Below are 7 crystals with the fcc structure with their shear modulus and volume per atom. The values come from TPSS calculations in VASP.

```
crystal  shear modulus (GPa)  volume per atom (Å³)
Pd                      51.1                  14.9
Au                      26.8                  17.5
Ir                     235.4                  14.3
Rh                     166.8                  13.8
Cu                      60.9                  11.5
Ti                      41.0                  17.0
Al                      34.7                  16.1
```

Where the volume per atom is larger, the shear modulus is mostly lower. Ir and Cu go against this: Ir has the larger volume per atom (14.3 Å³ against 11.5 Å³), yet its shear modulus is higher (235.4 GPa against 60.9 GPa).